The surface energy, minimum direct gap and electron affinity given here for 11 films with (111) faces are calculated values, obtained with PBE in GPAW.

```
crystal        crystal structure    film  surface energy (J/m²)  minimum direct gap (eV)  electron affinity (eV)
Cs2PbCl6(111)              Fm-3m   6.3 Å                  0.052                     1.67                   5.282
Rb2SnBr6(111)              Fm-3m   6.4 Å                  0.045                     1.74                   4.690
Cu2O(111)                  Pn-3m   7.5 Å                  0.756                     0.54                   4.332
Mg2Sn(111)          antifluorite   3.9 Å                  0.499                     0.71                   3.370
BaCl2(111)              fluorite   4.3 Å                  0.179                     5.12                   1.999
K2Te(111)           antifluorite   9.5 Å                  0.138                     2.12                   1.460
SrF2(111)               fluorite   6.8 Å                  0.336                     6.31                   1.434
CaF2(111)               fluorite  12.7 Å                  0.433                     6.86                   1.416
Rb2Se(111)          antifluorite  13.8 Å                  0.136                     1.85                   1.311
BaF2(111)               fluorite  14.5 Å                  0.274                     6.12                   1.130
Li2S(111)           antifluorite   9.9 Å                  0.327                     3.55                   1.115
```

Among the crystals listed, Cs2PbCl6(111) has the largest electron affinity, at 5.282 eV, and Li2S(111) the smallest, at 1.115 eV. A larger electron affinity is in general accompanied by a smaller minimum direct gap. One departure is seen for BaCl2(111), whose electron affinity of 1.999 eV is larger than the 1.311 eV of Rb2Se(111), while its minimum direct gap of 5.12 eV is larger than the 1.85 eV of Rb2Se(111). For the 3 crystals that contain fluorine, the mean electron affinity amounts to 1.327 eV. For all others it is 2.945 eV.